Crystals that contain platinum: volume per atom and formation energy

Below are calculated volume per atom and formation energy for 11 crystals that contain platinum. The values come from PBE calculations run in CP2K 2026.2. No calculation is involved in the mean atomic mass. It is fixed by the formula.

<table>
<tr><th>crystal</th><th>structure</th><th>volume per atom (Å³)</th><th>mean atomic mass (u)</th><th>formation energy (eV/atom)</th></tr>
<tr><td>CuPt</td><td>P4/mmm</td><td>13.98</td><td>129.3</td><td>−0.11</td></tr>
<tr><td>Co3PtGe4</td><td>Pm</td><td>14.33</td><td>82.8</td><td>−0.21</td></tr>
<tr><td>CaPt5</td><td>P6/mmm</td><td>18.66</td><td>169.2</td><td>−0.50</td></tr>
<tr><td>Pt8SiGe3</td><td>P4/mmm</td><td>16.84</td><td>150.6</td><td>−0.41</td></tr>
<tr><td>PtBi2</td><td>Pa-3</td><td>26.98</td><td>204.3</td><td>−0.21</td></tr>
<tr><td>NiPdPt4Si3</td><td>Pm</td><td>14.23</td><td>114.4</td><td>−0.61</td></tr>
<tr><td>Ni2PtSi2Ge</td><td>Pmm2</td><td>13.48</td><td>73.5</td><td>−0.32</td></tr>
<tr><td>NiPtGe2</td><td>Pmn2_1</td><td>15.63</td><td>99.8</td><td>−0.35</td></tr>
<tr><td>Ni3Pt3SiGe2</td><td>Pm</td><td>13.92</td><td>103.9</td><td>−0.39</td></tr>
<tr><td>PtSn2</td><td>fluorite</td><td>23.85</td><td>144.2</td><td>−0.37</td></tr>
<tr><td>CoPtSi2</td><td>P2_1</td><td>12.87</td><td>77.5</td><td>−0.36</td></tr>
</table>

Crystals with a larger volume per atom tend to have a higher mean atomic mass as well. Compare NiPtGe2 and CuPt: volume per atom 15.63 Å³ and 13.98 Å³, mean atomic mass 99.8 u and 129.3 u. Despite the larger volume per atom, NiPtGe2 has the lower mean atomic mass. The largest volume per atom belongs to PtBi2 and the smallest volume per atom to CoPtSi2.